11 crystals that contain sulfur listed. Their minimum direct gap, effective electron mass and effective hole mass were calculated with GLLB-SC, run in GPAW 26.7.0. Before these runs, all structures were relaxed with r2SCAN. The mean atomic mass column comes from the formula, not from the calculations.

```
crystal,minimum direct gap (eV),mean atomic mass (u),electron mass (mₑ),hole mass (mₑ)
Zn2CdHg3Se3S3 (P31m),0.811,98.17,0.1,0.186
Zn4TeSeS2 (P3m1),0.841,66.53,0.2,0.320
MgGeSnS3 (P3m1),0.904,51.97,0.3,0.264
Cd4Te2SeS (P-42m),1.200,101.98,0.1,0.230
ZnPbSeS (Pmm2),2.174,95.90,0.3,0.585
ZnCd5S6 (Cm),2.405,68.32,0.2,0.393
BeCd5SeS5 (Cm),2.426,67.53,0.2,0.525
Zn3CdSeS3 (P3m1),2.512,60.46,0.2,0.410
Mg3ZnCd2Se3S3 (Cm),3.217,58.02,0.2,0.517
BeS (P4_2/mnm),5.937,20.54,0.5,0.692
MgS (rock salt),6.289,28.18,0.4,0.578
```

Largest value of effective hole mass is for BeS (0.692 mₑ). Smallest is for Zn2CdHg3Se3S3 (0.186 mₑ). Most crystals here follow one pattern. The larger the effective hole mass, the larger the minimum direct gap. A few break it. One case that does not fit: ZnPbSeS against Zn3CdSeS3. The effective hole mass of ZnPbSeS is larger (0.585 mₑ against 0.410 mₑ). Its minimum direct gap is smaller (2.174 eV against 2.512 eV). Another exception: Zn4TeSeS2 against Cd4Te2SeS. The effective hole mass of Zn4TeSeS2 is larger, 0.320 mₑ against 0.230 mₑ. Its minimum direct gap is still smaller, 0.841 eV against 1.200 eV. Close in effective hole mass, not in minimum direct gap. ZnPbSeS: 0.585 mₑ and 2.174 eV. MgS: 0.578 mₑ and 6.289 eV.